**Calculated longitudinal speed of sound and bulk modulus of crystals of the Cu3Au type**

This table collects calculated longitudinal speed of sound and bulk modulus for 10 crystals of the Cu3Au type, obtained with r2SCAN as implemented in the unnamed plane-wave code.

```
crystal  longitudinal speed of sound (km/s)  bulk modulus (GPa)
Ac3La                                  2.12                  22
LiIn3                                  2.99                  40
Th3Sc                                  3.07                  53
ThSc3                                  4.10                  53
Al3Cu                                  6.37                 106
ZrAl3                                  7.08                 111
CuAg3                                  4.08                 115
NbZn3                                  5.49                 137
Rh3Mo                                  6.51                 294
PtIr3                                  5.18                 350
```

In general, a higher longitudinal speed of sound goes with a higher bulk modulus in this table, though not in every case. For ZrAl3 and PtIr3, the tendency is reversed. Although ZrAl3 has the higher longitudinal speed of sound (7.08 km/s against 5.18 km/s), its bulk modulus of 111 GPa is lower than that of PtIr3, 350 GPa. In the data for Al3Cu and CuAg3, too, the tendency does not hold. The longitudinal speed of sound is higher for Al3Cu (6.37 km/s) than for CuAg3 (4.08 km/s), yet the bulk modulus of Al3Cu is lower, with 106 GPa against 115 GPa.